This table holds calculated formation energy, maximum atomic spin moment and mean nearest-neighbour distance for 9 crystals that contain manganese. The calculations were done in VASP at the PBE level.

```
crystal     structure  formation energy (eV/atom)  max. spin moment of an atom (μB)  mean nearest-neighbour distance (Å)
ZrNb2Mn8Al       P3m1                       -0.22                               1.2                                2.482
Sr2MnOsO6      P4/mmm                       -1.99                               3.2                                2.125
Mn2ZnNi        P4/mmm                        0.01                               3.4                                2.552
Y2MnNiO6        P-6m2                       -2.42                               3.5                                1.974
MnCoPt2          Pmmm                       -0.25                               3.5                                2.679
MnFeNi3Pd3      P-4m2                       -0.10                               3.6                                2.624
Mn2InAu        P4/mmm                        0.06                               3.7                                2.779
MnNi5Pt6       P4/mmm                       -0.13                               3.7                                2.650
MnRh2O4        spinel                       -0.95                               4.3                                2.059
```

On the whole, a larger mean nearest-neighbour distance goes together with a higher formation energy in this table. Compare MnCoPt2 with Mn2ZnNi. The mean nearest-neighbour distance of MnCoPt2 is larger (2.679 Å against 2.552 Å), while its formation energy is lower (-0.25 eV/atom against 0.01 eV/atom), contrary to the tendency. No crystal in the table exceeds the formation energy of Mn2InAu, which is 0.06 eV/atom, and none falls below that of Y2MnNiO6, which is -2.42 eV/atom.